Each row of the table belongs to one of 9 zirconium-doped crystals that contain phosphorus and shows its change in volume per atom and distance to the site's neighbours, as the unnamed code calculates them with r2SCAN.

```
crystal  crystal structure                      defect  change in volume (%)  mean distance to neighbours (Å)
GaP            zinc blende  Zr-doped, cell of 32 atoms                  2.01                           2.5231
MoP2                Cmc2_1  Zr-doped, cell of 36 atoms                  1.91                           2.5976
MoP                WC type  Zr-doped, cell of 36 atoms                  1.44                           2.5360
NbP                 I4_1md  Zr-doped, cell of 36 atoms                  0.95                           2.5981
TaNbP2                  Cm  Zr-doped, cell of 36 atoms                  0.90                           2.5908
Ta2AsP                Imm2  Zr-doped, cell of 36 atoms                  0.89                           2.6243
TaP                 I4_1md  Zr-doped, cell of 36 atoms                  0.85                           2.5826
Nb6AsP5                 C2  Zr-doped, cell of 60 atoms                  0.54                           2.6048
Lu4Sb3P              Pm-3m  Zr-doped, cell of 32 atoms                 −1.12                           2.9304
```

The change in volume per atom and the distance to the site's neighbours tend to move in opposite directions: a larger change in volume per atom usually comes with a smaller distance to the site's neighbours. The tendency does not hold for Zr-doped NbP and Zr-doped TaP. Although Zr-doped NbP has a larger change in volume per atom (0.95 % against 0.85 %), its distance to the site's neighbours is larger than that of Zr-doped TaP (2.5981 Å against 2.5826 Å).